### Notes on minimum direct gap and density in crystals of space group C2/m

For each of 12 crystals of space group C2/m, the minimum direct gap and density were calculated with HSE06+D3, using VASP, and are entered in the table.

```
crystal      minimum direct gap (eV)  density (g/cm³)
Hf2TiSe4S2                     0.988             6.15
As2Se3                         1.141             5.32
BiSe2                          1.368             7.28
SbSe2                          1.426             5.62
Bi6Te3Se4S2                    1.547             7.34
InSbS                          2.135             4.87
AsCl5                          2.316             2.45
Ga2Se5                         2.353             4.89
H4C9N2O                        2.892             1.64
AlSbI6                         2.896             4.09
RuC3Br2O3                      3.591             3.13
InBr3                          3.951             4.50
```

On the whole, crystals with a higher density have a smaller minimum direct gap, though not without exception. Bi6Te3Se4S2 goes against this: its density is higher than that of As2Se3 (7.34 g/cm³ against 5.32 g/cm³), yet its minimum direct gap of 1.547 eV is larger than the 1.141 eV of As2Se3. InBr3 and AsCl5 also go against the trend. InBr3 has the higher density (4.50 g/cm³ against 2.45 g/cm³), yet its minimum direct gap is larger (3.951 eV against 2.316 eV). Averaged over the 6 crystals that contain selenium, the density is 6.10 g/cm³. The remaining crystals average 3.45 g/cm³. Of all entries, Bi6Te3Se4S2 shows the highest density (7.34 g/cm³) and H4C9N2O the lowest (1.64 g/cm³). Caution: some of these crystals exist only on paper, and the calculations cannot tell which of them can be made.